The following table reports calculated substitution energy, change in volume per atom and distance to the site's neighbours for 6 point defects in crystals that contain silver. The calculations were made with LDA, and CP2K 2026.2 was used throughout.

```
crystal      crystal structure                                                              defect  substitution energy (eV)  change in volume (%)  mean distance to neighbours (Å)
CuAgHgGeTe4                I-4                                          Sb-doped, cell of 32 atoms                     0.631                   1.8                             2.85
Ag2BrCl                   R-3m                                          Pb-doped, cell of 28 atoms                     0.071                   3.1                             2.93
AlAgSeS                    R3m  Sb-doped, +3% biaxial strain in the (0001) plane, cell of 28 atoms                     1.009                   1.3                             2.68
In3AgP2Se2               P-4m2                                          Te-doped, cell of 32 atoms                     0.592                   2.9                             2.84
AlAgTe2                  I-42d                                          Cd-doped, cell of 32 atoms                     0.983                   0.9                             2.77
GaAgTe2                  I-42d                                          Ge-doped, cell of 32 atoms                     1.328                   0.9                             2.72
```

Crystals with a higher substitution energy tend, on the whole, to have a smaller distance to the site's neighbours. An exception is found in Sb-doped CuAgHgGeTe4 and Te-doped In3AgP2Se2. The substitution energy of Sb-doped CuAgHgGeTe4 is higher (0.631 eV against 0.592 eV), but its distance to the site's neighbours, at 2.85 Å, is larger than that of Te-doped In3AgP2Se2, at 2.84 Å. The values of distance to the site's neighbours lie between 2.68 Å, found for Sb-doped AlAgSeS, and 2.93 Å, found for Pb-doped Ag2BrCl.

The defects are neutral, and their energies refer to atoms exchanged with the pure elements.